## Overview of shear modulus, Poisson's ratio and volume per atom for crystals that contain potassium

Below are 11 crystals that contain potassium with their shear modulus, Poisson's ratio and volume per atom. All values were calculated with PET-OMat-S in UPET.

```
crystal             structure  shear modulus (GPa)  Poisson's ratio  volume per atom (Å³)
K4BeSb2                  R-3m                 4.45             0.35                  41.3
Cs7K5In2As6                Pm                 4.55             0.29                  42.2
KPbBi                    Imma                 4.77             0.41                  37.0
Cs3K3ZnSe4             P6_3mc                 6.78             0.31                  37.8
KMnP2S7                    C2                 7.20             0.28                  24.9
KIn2AsC                  P4mm                 7.78             0.37                  27.2
K2SiF6                  Fm-3m                 8.66             0.31                  15.6
KNdMgHg                 F-43m                11.38             0.31                  31.2
KVS2                      R3m                13.89             0.38                  20.9
K2Li2HfTiN4             I-42m                20.62             0.35                  16.5
KMgF3        cubic perovskite                42.80             0.24                  13.3
```

KPbBi has the highest Poisson's ratio in the table, at 0.41, and KMgF3 the lowest, at 0.24. The Poisson's ratio and the volume per atom seem to vary quite independently of each other in these crystals.